Computed defect formation energy and gap between filled and empty levels of point defects in crystals that contain oxygen

Here 11 point defects in crystals that contain oxygen appear with their defect formation energy and gap between filled and empty levels, each computed with PBE using VASP.

```
crystal    crystal structure                                      defect  defect formation energy (eV)  gap between filled and empty levels (eV)
MgZnGeO4          I2_12_12_1         Ge-on-Zn antisite, cell of 28 atoms                           1.8                                      1.42
SnO                        –          O vacancy, sheet, cell of 35 atoms                           4.0                                      1.38
ZrHf3O8                 Pmm2           Zr interstitial, cell of 25 atoms                           3.8                                      1.03
NiN2O6                  Pa-3                 O vacancy, cell of 35 atoms                           1.2                                      0.70
CrFeO3                   R-3         Cr-on-Fe antisite, cell of 40 atoms                          −1.5                                      0.09
ScGa3O6                   Cm  Ga vacancy (site 1 of 3), cell of 29 atoms                           8.3                                      0.05
LiIO3                   P6_3                Li vacancy, cell of 29 atoms                           4.9                                      0.00
V2Mn2O7                 C2/m   O vacancy (2-fold site), cell of 32 atoms                           4.0                                      0.00
Sr3LiSbO6               R-3c         Li-on-Sr antisite, cell of 44 atoms                           4.1                                      0.00
MgNiO2                  R-3m                Ni vacancy, cell of 27 atoms                           1.4                                      0.00
SiSn3O8                 Cmmm            H interstitial, cell of 25 atoms                           0.7                                      0.00
```

Across these crystals, the defect formation energy does not follow the gap between filled and empty levels in any clear way.